## A table of crystals that contain cadmium with their density, band gap and formation energy

Here are 11 crystals that contain cadmium together with their density, band gap and formation energy. These values are calculated, not measured: the method is PBE, and the program is VASP 6.6.1.

| crystal | structure | density (g/cm³) | band gap (eV) | formation energy (eV/atom) |
|---|---|---|---|---|
| CaZnCd2O4 | P-42m | 5.1 | 0.9 | -1.55 |
| Cd2CuGeO4 | Cm | 6.0 | 0.0 | -0.85 |
| TlCdI3 | Cmcm | 6.0 | 2.1 | -0.71 |
| InCd2C | Cmcm | 6.7 | 0.0 | 0.85 |
| Li2Cd4AgAu | R3m | 8.4 | 0.0 | -0.23 |
| ZnCdP2O7 | C2 | 4.4 | 3.2 | -1.94 |
| Cd8Se3S5 | P3m1 | 4.9 | 0.6 | -0.62 |
| Mg2CdAsP | P3m1 | 4.2 | 0.5 | -0.43 |
| MgZn2Cd2Se5 | C2/m | 6.0 | 0.0 | -0.57 |
| Y2CdS4 | I-42d | 4.0 | 1.8 | -1.63 |
| CaCd2 | P6/mmm | 5.5 | 0.0 | -0.34 |

If we sort by formation energy, InCd2C comes out on top with 0.85 eV/atom and ZnCdP2O7 ends up last with -1.94 eV/atom. Now compare formation energy with band gap. On the whole, the crystals with a higher formation energy are the ones whose band gap is smaller. Compare Mg2CdAsP and Cd2CuGeO4. Mg2CdAsP has the higher formation energy, -0.43 eV/atom against -0.85 eV/atom. But its band gap, 0.5 eV, is larger than the 0.0 eV of Cd2CuGeO4.